The table lists the mean nearest-neighbour distance and surface energy of 8 films that contain niobium, as calculated with MACE-MPA-0+D3(BJ) in MACE.

```
crystal           crystal structure    film  mean nearest-neighbour distance (Å)  surface energy (J/m²)
TaNbO5(010)                  P2_1/m   3.8 Å                                1.872                    0.7
NbGaO4(100)                    C2/m   6.0 Å                                1.912                    0.7
LiNbO3(0001)                    R-3   9.5 Å                                1.933                    0.7
Li2NbBiO6(11-20)                R-3   5.2 Å                                1.957                    1.0
YNbO4(001)                     P2/c   7.9 Å                                1.962                    1.1
NbBiO4(010)                    P2/c  11.5 Å                                1.991                    0.7
NbN(110)                     I4_1md   4.1 Å                                2.140                    3.2
NbAlFe2(110)                Heusler  10.5 Å                                2.505                    2.7
```

In general, the mean nearest-neighbour distance is larger where the surface energy is higher. Li2NbBiO6(11-20) and NbBiO4(010) go against this. Although the surface energy of Li2NbBiO6(11-20) (1.0 J/m²) is higher than that of NbBiO4(010) (0.7 J/m²), a smaller mean nearest-neighbour distance is obtained for Li2NbBiO6(11-20): 1.957 Å against 1.991 Å.